# Calculated lattice parameter a and bulk modulus across crystals with the rock-salt structure

The table below collects the calculated lattice parameter a and bulk modulus of 11 crystals with the rock-salt structure, obtained with SevenNet-l3i5 in SevenNet.

\begin{tabular}{lrr}
\hline
crystal & a (Å) & bulk modulus (GPa) \\
\hline
PbTe & 6.568 & 39.2 \\
SnSe & 6.061 & 48.0 \\
ZnSe & 5.375 & 70.2 \\
MgS & 5.228 & 72.6 \\
InP & 5.541 & 75.3 \\
YAs & 5.838 & 75.9 \\
YS & 5.541 & 95.6 \\
LuS & 5.382 & 98.6 \\
CuO & 4.237 & 171.9 \\
LuN & 4.755 & 178.3 \\
VC & 4.161 & 306.1 \\
\hline
\end{tabular}

In general, a higher bulk modulus goes with a smaller lattice parameter a, though not in every case. For YAs, the bulk modulus of 75.9 GPa exceeds the 70.2 GPa of ZnSe, yet its lattice parameter a is larger, 5.838 Å against 5.375 Å, contrary to the trend.